Crystals of space group P4/mmm and their calculated mean nearest-neighbour distance and density of states near the Fermi level

The table below lists the mean nearest-neighbour distance and density of states near the Fermi level of 18 crystals of space group P4/mmm, all calculated with PBE in VASP.

```json
[
  {"crystal": "Ca2CdSnS4", "mean nearest-neighbour distance (Å)": 2.845, "DOS within 0.2 eV of the Fermi level (states/eV per atom)": 0.08},
  {"crystal": "Ca2TiSbO6", "mean nearest-neighbour distance (Å)": 2.116, "DOS within 0.2 eV of the Fermi level (states/eV per atom)": 0.12},
  {"crystal": "Li2MgBi", "mean nearest-neighbour distance (Å)": 3.104, "DOS within 0.2 eV of the Fermi level (states/eV per atom)": 0.25},
  {"crystal": "ZrTiGe2", "mean nearest-neighbour distance (Å)": 2.676, "DOS within 0.2 eV of the Fermi level (states/eV per atom)": 0.30},
  {"crystal": "Zr3HfN4", "mean nearest-neighbour distance (Å)": 2.273, "DOS within 0.2 eV of the Fermi level (states/eV per atom)": 0.32},
  {"crystal": "CoIrSi4", "mean nearest-neighbour distance (Å)": 2.352, "DOS within 0.2 eV of the Fermi level (states/eV per atom)": 0.35},
  {"crystal": "BaYAu2O5", "mean nearest-neighbour distance (Å)": 2.257, "DOS within 0.2 eV of the Fermi level (states/eV per atom)": 0.37},
  {"crystal": "Al5Ni", "mean nearest-neighbour distance (Å)": 2.665, "DOS within 0.2 eV of the Fermi level (states/eV per atom)": 0.39},
  {"crystal": "CsYV2O6", "mean nearest-neighbour distance (Å)": 2.088, "DOS within 0.2 eV of the Fermi level (states/eV per atom)": 0.41},
  {"crystal": "KScFe2O4", "mean nearest-neighbour distance (Å)": 2.092, "DOS within 0.2 eV of the Fermi level (states/eV per atom)": 0.43},
  {"crystal": "V2BC", "mean nearest-neighbour distance (Å)": 2.101, "DOS within 0.2 eV of the Fermi level (states/eV per atom)": 0.47},
  {"crystal": "NiCu5", "mean nearest-neighbour distance (Å)": 2.536, "DOS within 0.2 eV of the Fermi level (states/eV per atom)": 0.49},
  {"crystal": "NaScNb2O6", "mean nearest-neighbour distance (Å)": 2.142, "DOS within 0.2 eV of the Fermi level (states/eV per atom)": 0.56},
  {"crystal": "Mn6Zn2BN", "mean nearest-neighbour distance (Å)": 2.082, "DOS within 0.2 eV of the Fermi level (states/eV per atom)": 0.64},
  {"crystal": "Ti2TaNbRu4", "mean nearest-neighbour distance (Å)": 2.677, "DOS within 0.2 eV of the Fermi level (states/eV per atom)": 0.73},
  {"crystal": "TiNbCo2", "mean nearest-neighbour distance (Å)": 2.551, "DOS within 0.2 eV of the Fermi level (states/eV per atom)": 0.76},
  {"crystal": "FeMo", "mean nearest-neighbour distance (Å)": 2.592, "DOS within 0.2 eV of the Fermi level (states/eV per atom)": 0.82},
  {"crystal": "RhRe", "mean nearest-neighbour distance (Å)": 2.693, "DOS within 0.2 eV of the Fermi level (states/eV per atom)": 0.96}
]
```

The mean nearest-neighbour distance is largest for Li2MgBi (3.104 Å) and smallest for Mn6Zn2BN (2.082 Å). We see no clear connection between the mean nearest-neighbour distance and the density of states near the Fermi level among these crystals. A similar mean nearest-neighbour distance, 2.676 Å for ZrTiGe2 and 2.693 Å for RhRe, does not mean a similar density of states near the Fermi level here: the values are 0.30 states/eV per atom and 0.96 states/eV per atom.

Whether every one of these crystals can actually be made is not something these calculations show, and some are known only on paper.